The table lists minimum direct gaps for 9 crystals that contain fluorine, calculated with PBEsol in GPAW 26.7.0 with local orbitals. The geometries of the crystals come from an earlier relaxation with r2SCAN. The mean atomic mass in the table comes from the formula of each crystal rather than from the calculations. These results do not tell us whether all of the crystals can be made. Some of them exist only on paper.

| crystal | structure | mean atomic mass (u) | minimum direct gap (eV) |
|---|---|---|---|
| ScOF | P2_1/c | 26.65 | 4.53 |
| BaSiF6 | R-3m | 34.93 | 7.51 |
| BaTiF6 | R-3m | 37.40 | 4.45 |
| BaGeF6 | R-3m | 40.49 | 5.74 |
| Sc2In2N3F3 | C2 | 41.86 | 1.97 |
| Sn2OF5 | C2/m | 43.55 | 2.49 |
| Sc2In2P3F3 | C2 | 46.95 | 0.52 |
| K2PtF4 | P4/mmm | 49.90 | 1.59 |
| Sc2In2As3F3 | C2 | 60.13 | 0.30 |

- In most pairs of crystals, the one with the larger minimum direct gap has the lower mean atomic mass.
- A departure from this pattern is seen for BaSiF6 and ScOF. Their minimum direct gaps are 7.51 eV and 4.53 eV, so BaSiF6 has the larger minimum direct gap, but the mean atomic masses are 34.93 u and 26.65 u, so the mean atomic mass of BaSiF6 is higher.
- Of the crystals in the table, 3 contain barium. Their mean minimum direct gap is 5.90 eV, against 1.90 eV for the others.